The table lists 18 point defects in crystals that contain indium with their change in volume per atom, distance to the site's neighbours and substitution energy. All values were calculated with PET-MAD-S 1.6 in UPET.

\begin{tabular}{lrrrrr}
\hline
crystal & crystal structure & defect & change in volume (\%) & mean distance to neighbours (Å) & substitution energy (eV) \\
\hline
InAlSb2 & R3m & Pb-doped, cell of 28 atoms & 2.236 & 2.97 & 0.79 \\
In2Hg5Te8 & I-4m2 & Tl-doped, cell of 30 atoms & 0.752 & 2.89 & 0.03 \\
In3Au2Sn & R3m & Cd-doped, cell of 24 atoms & -0.878 & 2.87 & -0.29 \\
InPd3 & I4/mmm & Pb-doped, cell of 32 atoms & 0.743 & 2.86 & 0.78 \\
InCuSe2 & I-42d & Pb-doped, cell of 32 atoms & 1.612 & 2.85 & 1.14 \\
GaIn3As4 & R3m & Te-doped, cell of 32 atoms & 1.812 & 2.81 & -0.05 \\
GaInPt & half-Heusler & Pb-doped, cell of 24 atoms & 2.332 & 2.79 & 0.68 \\
ScInSe2 & R3m & As-doped, cell of 52 atoms & 1.150 & 2.77 & 1.37 \\
In5As2P3 & R3m & Sb-doped, cell of 30 atoms & 1.422 & 2.76 & 0.59 \\
In2SbN & P-4m2 & As-doped, cell of 32 atoms & 3.602 & 2.68 & -1.58 \\
AlGa2In5Sb8 & Amm2 & Si-doped, cell of 32 atoms & -0.163 & 2.65 & 1.05 \\
In5As3P2 & Imm2 & Hg-doped, cell of 30 atoms & -0.283 & 2.60 & 1.31 \\
AlIn2P3 & P3m1 & As-doped, cell of 24 atoms & 0.869 & 2.59 & 0.09 \\
Ga6In2Sb3As5 & P3m1 & Ge-doped, cell of 48 atoms & -1.107 & 2.53 & 0.34 \\
Ga2In2AsP3 & R3m & Cd-doped, cell of 32 atoms & -0.194 & 2.50 & 0.71 \\
YInN2 & P4/mmm & Zr-doped, cell of 32 atoms & -0.032 & 2.28 & -4.68 \\
ScInN2 & Pmm2 & Sn-doped, cell of 24 atoms & -0.073 & 2.24 & 0.20 \\
InBP2 & R3m & Si-doped, cell of 28 atoms & -1.083 & 1.96 & 1.53 \\
\hline
\end{tabular}

The substitution energy is highest for Si-doped InBP2 (1.53 eV) and lowest for Zr-doped YInN2 (−4.68 eV). Knowing the change in volume per atom of a crystal here does not tell us much about its substitution energy. Each defect is neutral, and its energy is for exchange of atoms with the pure elements.